# Crystals of space group P4mm: elastic constant C44, minimum optical phonon frequency and volume per atom

The table lists the elastic constant C44, minimum optical phonon frequency and volume per atom of 13 crystals of space group P4mm, calculated with MACE-MPA-0 in MACE 0.3.16. The mean atomic masses listed are formula-based values, not calculation results.

| crystal | C44 (GPa) | min. optical phonon at Γ (cm⁻¹) | mean atomic mass (u) | volume per atom (Å³) |
|---|---|---|---|---|
| TiCuPtMo9 | 45 | 37 | 97.50 | 15.5 |
| TiAlCuAg | 82 | 108 | 61.57 | 15.3 |
| Ti2CuPt | 92 | 122 | 88.59 | 15.1 |
| Al3Ni2Ag3 | 61 | 71 | 65.24 | 15.0 |
| Al2CuPt | 67 | 96 | 78.15 | 14.5 |
| Al2CoAg | 78 | 120 | 55.19 | 14.4 |
| TiAlCoPt | 83 | 126 | 82.22 | 13.9 |
| TiAlCoRh | 92 | 145 | 59.17 | 13.4 |
| Fe2CoPt | 111 | 44 | 91.43 | 12.9 |
| Fe2Co2NiPt | 129 | 99 | 80.55 | 12.2 |
| Al3Co3Ni2 | 113 | 109 | 46.89 | 12.0 |
| FeCoNi9Pt | 132 | 92 | 69.84 | 11.5 |
| TiNbCr2N2 | 104 | 120 | 45.46 | 10.9 |

The elastic constant C44 ranges from 45 GPa for TiCuPtMo9 to 132 GPa for FeCoNi9Pt. Crystals with a higher elastic constant C44 tend to have a smaller volume per atom. Compared with Al2CoAg, Ti2CuPt has a higher elastic constant C44 (92 GPa against 78 GPa), while its volume per atom is larger (15.1 Å³ against 14.4 Å³).